### On the volume per atom, band gap and density of crystals of three elements

The following table lists 9 crystals of three elements together with their volume per atom, band gap and density, values that were obtained from B3LYP calculations carried out in the unnamed code. Whereas the other quantities were calculated, the mean atomic mass is obtained directly from the formula of each crystal.

| crystal | structure | mean atomic mass (u) | volume per atom (Å³) | band gap (eV) | density (g/cm³) |
|---|---|---|---|---|---|
| LiScO2 | R-3m | 20.97 | 12.63 | 5.771 | 2.757 |
| CuScO2 | R-3m | 35.12 | 13.11 | 4.055 | 4.450 |
| LiGaS2 | I-42d | 35.20 | 20.70 | 4.278 | 2.823 |
| ScAgO2 | R-3m | 46.21 | 14.25 | 3.826 | 5.385 |
| AlAgS2 | P3m1 | 49.74 | 19.28 | 3.008 | 4.284 |
| ScAgS2 | P3m1 | 54.24 | 22.00 | 3.054 | 4.093 |
| AgGaS2 | P3m1 | 60.43 | 20.09 | 1.889 | 4.995 |
| LuSiO | R-3m | 73.02 | 16.80 | 1.821 | 7.215 |
| AlAuTe2 | I-42d | 119.79 | 31.63 | 1.237 | 6.288 |

Looking across the table, the mean atomic mass is mostly higher where the volume per atom is larger, even if this does not hold for every pair of crystals. LiGaS2 runs against this tendency: its volume per atom of 20.70 Å³ is larger than that of LuSiO (16.80 Å³), yet its mean atomic mass, 35.20 u, is lower than the 73.02 u found for LuSiO. Within this set, AlAuTe2 has the largest volume per atom, at 31.63 Å³, whereas LiScO2 has the smallest volume per atom, at 12.63 Å³.